Crystals with the half-Heusler structure that contain tin and their minimum optical phonon frequency and mean nearest-neighbour distance

Below are minimum optical phonon frequency and mean nearest-neighbour distance of 6 crystals with the half-Heusler structure that contain tin, calculated with PBE using VASP.

```
crystal	min. optical phonon at Γ (cm⁻¹)	mean nearest-neighbour distance (Å)
HfNiSn	165.0	2.65
MgAuSn	124.0	2.82
LiMgSn	147.2	2.78
TiPtSn	175.4	2.70
HfPtSn	146.5	2.76
KInSn	103.1	3.24
```

Of all entries, KInSn has the largest mean nearest-neighbour distance (3.24 Å) and HfNiSn the smallest (2.65 Å). Crystals with a higher minimum optical phonon frequency mostly have a smaller mean nearest-neighbour distance. LiMgSn and HfPtSn go against this: LiMgSn has the higher minimum optical phonon frequency of the two (147.2 cm⁻¹ against 146.5 cm⁻¹), yet its mean nearest-neighbour distance is larger, 2.78 Å against 2.76 Å.